For 9 crystals that contain aluminium, the band gaps given here come from vdW-DF-cx calculations run in Quantum ESPRESSO. Structures used here come from an earlier relaxation with PBE. Unlike the other columns, the mean atomic mass follows directly from the formula.

| crystal | structure | mean atomic mass (u) | band gap (eV) |
|---|---|---|---|
| Ti3AlN | Pm-3m | 36.92 | 0.00 |
| AlP | wurtzite | 28.98 | 1.91 |
| AlGaIn2N4 | Pm | 47.80 | 0.54 |
| GaAlN2 | Cm | 31.18 | 2.72 |
| AlGaSb2N4 | Pm | 49.53 | 0.52 |
| Al4SbAs2P | P3m1 | 51.31 | 0.45 |
| Al4Bi2SbP | P3m1 | 84.83 | 0.00 |
| AlGa3P4 | R3m | 45.01 | 1.46 |
| Al3InN4 | P-6m2 | 31.47 | 2.05 |

The 3 crystals that contain antimony have a mean band gap of 0.32 eV, the others one of 1.45 eV. The band gap tends to run against the mean atomic mass: a higher mean atomic mass usually comes with a smaller band gap. AlGaSb2N4 and Ti3AlN go against this tendency: AlGaSb2N4 has the higher mean atomic mass (49.53 u against 36.92 u), yet its band gap is larger (0.52 eV against 0.00 eV).